### Table of ionisation energy, minimum direct gap, electron affinity and surface energy relative to the bulk and H2 across films that contain silicon

This memo covers 12 films that contain silicon. Their ionisation energy, minimum direct gap, electron affinity and surface energy relative to the bulk and H2 come from PBE calculations run in SIESTA and are given in the table that follows.

| crystal | crystal structure | film | ionisation energy (eV) | minimum direct gap (eV) | electron affinity (eV) | surface energy against bulk and H2 (J/m²) |
|---|---|---|---|---|---|---|
| SiSn(001) | Pmma | 6.1 Å, H-capped | 4.99 | 1.036 | 3.957 | 0.651 |
| SiGe3Sn2(010) | Cm | 8.5 Å, H-capped | 4.54 | 1.205 | 3.482 | 0.250 |
| Si2Ge(001) | C2/m | 10.1 Å, H-capped | 4.85 | 1.500 | 3.523 | 0.211 |
| SiGe3(11-20) | R3m | 8.0 Å, H-capped | 4.48 | 1.339 | 3.268 | 0.186 |
| SiGe2(001) | Cmcm | 16.4 Å, H-capped | 4.22 | 0.351 | 3.873 | 0.160 |
| Si2Ge3Sn(100) | I-4m2 | 4.0 Å, H-capped | 4.72 | 1.441 | 3.280 | 0.151 |
| Si3GeSn2(100) | Imm2 | 4.2 Å, H-capped | 4.81 | 1.388 | 3.425 | 0.145 |
| SiGe2Sn(11-20) | R3m | 6.3 Å, H-capped | 4.66 | 1.561 | 3.345 | 0.140 |
| SiGe(110) | zinc blende | 4.0 Å, H-capped | 4.99 | 2.256 | 2.737 | 0.118 |
| Si2Sn(11-20) | P3m1 | 4.1 Å, H-capped | 5.01 | 2.065 | 2.950 | 0.083 |
| Si2GeSn(11-20) | R3m | 8.2 Å, H-capped | 4.56 | 1.193 | 3.368 | 0.021 |
| SiC(110) | zinc blende | 6.2 Å, H-capped | 5.17 | 2.502 | 2.671 | -0.176 |

The electron affinity spans a range from 2.671 eV for SiC(110) up to 3.957 eV for SiSn(001). In most rows, a larger electron affinity is paired with a smaller minimum direct gap. Treat this as a tendency, not a rule. When Si2Ge(001) and SiGe3(11-20) are compared, the tendency is reversed: Si2Ge(001) has the larger electron affinity, 3.523 eV against 3.268 eV, yet its minimum direct gap is larger, 1.500 eV against 1.339 eV.